Table of birefringence and maximum zone-centre phonon frequency without LO shift for crystals of four elements

This exercise uses calculated data for 15 crystals of four elements. The table gives birefringence and maximum zone-centre phonon frequency without LO shift, obtained with LDA in VASP 6.6.1. The mean atomic masses require no calculation. They are taken from the formulas.

<table>
<tr><th>crystal</th><th>structure</th><th>birefringence, extraordinary less ordinary index</th><th>max. phonon at Γ, no LO shift (cm⁻¹)</th><th>mean atomic mass (u)</th></tr>
<tr><td>CsKHI</td><td>P4mm</td><td>-0.038</td><td>644</td><td>75.0</td></tr>
<tr><td>ZrTiPb2O6</td><td>I4mm</td><td>-0.057</td><td>822</td><td>64.9</td></tr>
<tr><td>La2LuAlO6</td><td>R-3</td><td>-0.099</td><td>720</td><td>57.6</td></tr>
<tr><td>Cs2CdSe2O6</td><td>R-3m</td><td>-0.151</td><td>794</td><td>57.5</td></tr>
<tr><td>Mg3CdSe3S</td><td>R3m</td><td>-0.018</td><td>326</td><td>56.8</td></tr>
<tr><td>Cs2KYF6</td><td>Fm-3m</td><td>0.000</td><td>516</td><td>50.8</td></tr>
<tr><td>Ba2CaMoO6</td><td>I4/m</td><td>0.014</td><td>806</td><td>50.7</td></tr>
<tr><td>Sr2HfTiO6</td><td>P4mm</td><td>-0.065</td><td>851</td><td>49.8</td></tr>
<tr><td>La2YAlO6</td><td>R-3</td><td>-0.107</td><td>701</td><td>49.0</td></tr>
<tr><td>Ca2ZrPbO6</td><td>P4/mmm</td><td>-0.021</td><td>838</td><td>47.5</td></tr>
<tr><td>K2TaNbO6</td><td>Fm-3m</td><td>0.000</td><td>928</td><td>44.8</td></tr>
<tr><td>La2ScAlO6</td><td>R-3</td><td>-0.069</td><td>743</td><td>44.6</td></tr>
<tr><td>ZrTiGe2O6</td><td>P4mm</td><td>-0.077</td><td>884</td><td>38.0</td></tr>
<tr><td>TaNbB2O8</td><td>I-4m2</td><td>-0.024</td><td>1008</td><td>35.3</td></tr>
<tr><td>TaAlSi2O8</td><td>I-4m2</td><td>0.078</td><td>1081</td><td>32.7</td></tr>
</table>

The mean atomic mass and the maximum zone-centre phonon frequency without LO shift are roughly opposed here. A higher mean atomic mass generally comes with a lower maximum zone-centre phonon frequency without LO shift. ZrTiPb2O6 and La2YAlO6 run against this tendency. Although ZrTiPb2O6 has the higher mean atomic mass (64.9 u, compared with 49.0 u for La2YAlO6), its maximum zone-centre phonon frequency without LO shift of 822 cm⁻¹ is higher than the 701 cm⁻¹ of La2YAlO6. Look at the column for the maximum zone-centre phonon frequency without LO shift. Its largest entry, 1081 cm⁻¹, is that of TaAlSi2O8. Its smallest entry, 326 cm⁻¹, is that of Mg3CdSe3S. Two crystals can match in the mean atomic mass and still differ in the maximum zone-centre phonon frequency without LO shift. For Cs2CdSe2O6 and Mg3CdSe3S the mean atomic masses are 57.5 u and 56.8 u. The maximum zone-centre phonon frequencies without LO shift are 794 cm⁻¹ and 326 cm⁻¹. Of the crystals in the table, 12 contain oxygen. Their average maximum zone-centre phonon frequency without LO shift is 848 cm⁻¹. For the remaining crystals the average is 495 cm⁻¹.